The table lists lattice parameter a, lattice parameter b and minimum optical phonon frequency for 16 crystals of space group Immm that contain nitrogen, all calculated with PBEsol in VASP.

\begin{tabular}{lrrr}
\hline
crystal & a (Å) & b (Å) & min. optical phonon at Γ (cm⁻¹) \\
\hline
Al2BN3 & 2.71 & 4.0034 & -705 \\
Sc2BN3 & 2.87 & 4.6065 & -564 \\
Y2Ga3N5 & 3.17 & 4.6603 & -333 \\
Y2Al3N5 & 3.09 & 4.5884 & -247 \\
GaIn2N3 & 3.18 & 4.5518 & -148 \\
Sc2Al2InN5 & 3.09 & 4.4207 & -120 \\
Sn2SN2 & 3.50 & 4.1727 & 34 \\
ZrNb2CN2 & 3.18 & 4.5038 & 80 \\
Sc4AlN5 & 3.10 & 4.4390 & 91 \\
Hf2SN2 & 3.48 & 4.1110 & 94 \\
YSc2In2N5 & 3.29 & 4.6742 & 104 \\
Lu2YN3 & 3.36 & 4.7530 & 116 \\
Sc4InN5 & 3.20 & 4.5114 & 119 \\
Sc3Al2N5 & 3.03 & 4.3886 & 133 \\
HfTi2CN2 & 3.07 & 4.3906 & 195 \\
ScTi2N3 & 3.03 & 4.2913 & 225 \\
\hline
\end{tabular}

The data gave no sign of a clear link between lattice parameter a and minimum optical phonon frequency. At the top of the range in minimum optical phonon frequency stood ScTi2N3 with 225 cm⁻¹, and at the bottom Al2BN3 with −705 cm⁻¹. Y2Ga3N5 and Sc4InN5 had nearly the same lattice parameter a (3.17 Å and 3.20 Å) but clearly different minimum optical phonon frequency: −333 cm⁻¹ against 119 cm⁻¹.

The phonon frequencies in the table were recorded with imaginary modes given as negative values. A negative value therefore indicated that the structure was unstable in this form. Calculations of this kind do not show whether all of these crystals can be made, and some of them exist only on paper.